Volume per atom and bulk modulus across crystals that contain copper, computed values

Each of the 18 crystals that contain copper in the table was calculated with PET-OMAD-S in UPET 0.3.1, and the columns give the volume per atom and bulk modulus that came out.

| crystal | volume per atom (Å³) | bulk modulus (GPa) |
|---|---|---|
| ScInCu2W4O16 (C2) | 11.39 | 134 |
| GaCu6Si (Pmm2) | 11.75 | 138 |
| LiCu2 (CdI2 type) | 11.82 | 86 |
| Cu5Pt (P2/m) | 12.08 | 168 |
| TiCu (Pnma) | 13.79 | 130 |
| Li3Cu (Cu3Au type) | 14.89 | 27 |
| TaNb2Al7Cu (Cm) | 15.59 | 128 |
| AlGaCu (Pmmm) | 15.91 | 88 |
| Li2Cu2TeSe (P4mm) | 17.02 | 45 |
| ZnCuS2 (Pmc2_1) | 18.02 | 81 |
| Cu6SbAsS8 (Pm) | 18.33 | 79 |
| CdCuS2 (C2/m) | 18.59 | 57 |
| InCuSe2 (I-42d) | 24.09 | 60 |
| Cu4I3Cl (P-43m) | 24.32 | 50 |
| InTlCu2Se4 (I-4) | 24.59 | 57 |
| Ba2Cu2SbP (P-6m2) | 25.44 | 53 |
| InCuTe2 (P-4m2) | 29.77 | 48 |
| Cu2HgI4 (I-42m) | 31.88 | 18 |

The highest bulk modulus belongs to Cu5Pt (168 GPa), the lowest bulk modulus to Cu2HgI4 (18 GPa). Most crystals with a larger volume per atom show a lower bulk modulus, but this holds as a tendency rather than a rule. The tendency does not hold for InCuSe2 and Li3Cu. The volume per atom of InCuSe2 is larger, 24.09 Å³ compared with 14.89 Å³, but its bulk modulus, 60 GPa, is higher than that of Li3Cu, 27 GPa.